# Debye temperature, minimum optical phonon frequency, elastic constant C44 and shear modulus calculated for crystals that contain boron

This table records the calculated Debye temperature, minimum optical phonon frequency, elastic constant C44 and shear modulus for 11 crystals that contain boron. All calculations were done with PBEsol in VASP 6.6.1.

```json
[
  {"crystal": "MoB", "structure": "I4_1/amd", "elastic Debye temperature (K)": 760.52, "min. optical phonon at Γ (cm⁻¹)": 164.1, "C44 (GPa)": 227.17, "shear modulus (GPa)": 218},
  {"crystal": "Cr3B2", "structure": "P4/mbm", "elastic Debye temperature (K)": 904.80, "min. optical phonon at Γ (cm⁻¹)": 222.4, "C44 (GPa)": 236.63, "shear modulus (GPa)": 216},
  {"crystal": "Al2GaBN4", "structure": "I-4", "elastic Debye temperature (K)": 916.50, "min. optical phonon at Γ (cm⁻¹)": 282.1, "C44 (GPa)": 202.04, "shear modulus (GPa)": 144},
  {"crystal": "B6Sb", "structure": "R-3m", "elastic Debye temperature (K)": 848.94, "min. optical phonon at Γ (cm⁻¹)": 157.6, "C44 (GPa)": 132.98, "shear modulus (GPa)": 137},
  {"crystal": "ScBN2", "structure": "P4/mmm", "elastic Debye temperature (K)": 934.02, "min. optical phonon at Γ (cm⁻¹)": -742.0, "C44 (GPa)": 113.58, "shear modulus (GPa)": 133},
  {"crystal": "AlBPN", "structure": "R3m", "elastic Debye temperature (K)": 910.27, "min. optical phonon at Γ (cm⁻¹)": 194.3, "C44 (GPa)": 81.32, "shear modulus (GPa)": 116},
  {"crystal": "Ni2B", "structure": "I4/mcm", "elastic Debye temperature (K)": 599.88, "min. optical phonon at Γ (cm⁻¹)": 158.0, "C44 (GPa)": 97.60, "shear modulus (GPa)": 113},
  {"crystal": "LuRh3B", "structure": "Pm-3m", "elastic Debye temperature (K)": 411.03, "min. optical phonon at Γ (cm⁻¹)": 114.3, "C44 (GPa)": 83.37, "shear modulus (GPa)": 104},
  {"crystal": "MgSnB2O6", "structure": "R-3", "elastic Debye temperature (K)": 673.68, "min. optical phonon at Γ (cm⁻¹)": 206.8, "C44 (GPa)": 68.78, "shear modulus (GPa)": 84},
  {"crystal": "Ti3PbB", "structure": "Pm-3m", "elastic Debye temperature (K)": 434.64, "min. optical phonon at Γ (cm⁻¹)": 134.4, "C44 (GPa)": 67.22, "shear modulus (GPa)": 83},
  {"crystal": "Zr2RuB", "structure": "P6_3/mmc", "elastic Debye temperature (K)": 323.91, "min. optical phonon at Γ (cm⁻¹)": 69.3, "C44 (GPa)": 77.51, "shear modulus (GPa)": 45}
]
```

Across the table, the elastic constant C44 was generally higher for crystals whose shear modulus was higher. Comparing MoB with Cr3B2 went against the tendency: the shear modulus of MoB was higher (218 GPa against 216 GPa), yet its elastic constant C44 was lower (227.17 GPa against 236.63 GPa). The highest shear modulus in the table was found for MoB (218 GPa), the lowest shear modulus for Zr2RuB (45 GPa).

We listed imaginary phonon frequencies as negative numbers in the table. A negative frequency therefore meant that the structure was not stable in this form.